**Computed electron affinity, ionisation energy and band gap, films that contain gallium**

Given: the electron affinity, ionisation energy and band gap of 9 films that contain gallium, as calculated with r2SCAN in VASP 6.6.1. Before these calculations, the crystal structures were relaxed with PBEsol.

| crystal | crystal structure | film | electron affinity (eV) | ionisation energy (eV) | band gap (eV) |
|---|---|---|---|---|---|
| Sc2GaN3(110) | I4/mmm | 8.8 Å | 2.496 | 4.0 | 1.50 |
| GaBSb2(11-20) | R3m | 4.0 Å | 4.104 | 5.2 | 1.11 |
| GaAgSe2(110) | I-42d | 6.3 Å | 4.351 | 6.0 | 1.62 |
| AlGaPN(11-20) | P3m1 | 7.0 Å | 3.796 | 5.4 | 1.64 |
| Al4GaAs5(100) | I-4 | 4.5 Å | 4.595 | 4.8 | 0.19 |
| Ga2In3AsP4(010) | Imm2 | 8.1 Å | 4.012 | 5.2 | 1.24 |
| GaCuTe2(110) | I-42d | 4.2 Å | 3.693 | 5.1 | 1.43 |
| AlGa2In2P5(11-20) | R3m | 6.0 Å | 4.844 | 5.6 | 0.76 |
| GaIn4Sb5(100) | Imm2 | 6.8 Å | 4.458 | 4.8 | 0.30 |

- The largest band gap belongs to AlGaPN(11-20), at 1.64 eV, and the smallest band gap to Al4GaAs5(100), at 0.19 eV.
- Where the band gap is larger, the electron affinity tends to be smaller.
- GaAgSe2(110) and Ga2In3AsP4(010) go against it. Although the band gap of GaAgSe2(110) (1.62 eV) is larger than that of Ga2In3AsP4(010) (1.24 eV), its electron affinity (4.351 eV) is larger than the 4.012 eV of Ga2In3AsP4(010).
- Averaged over the 3 crystals that contain indium, the band gap is 0.77 eV, against 1.25 eV for the others.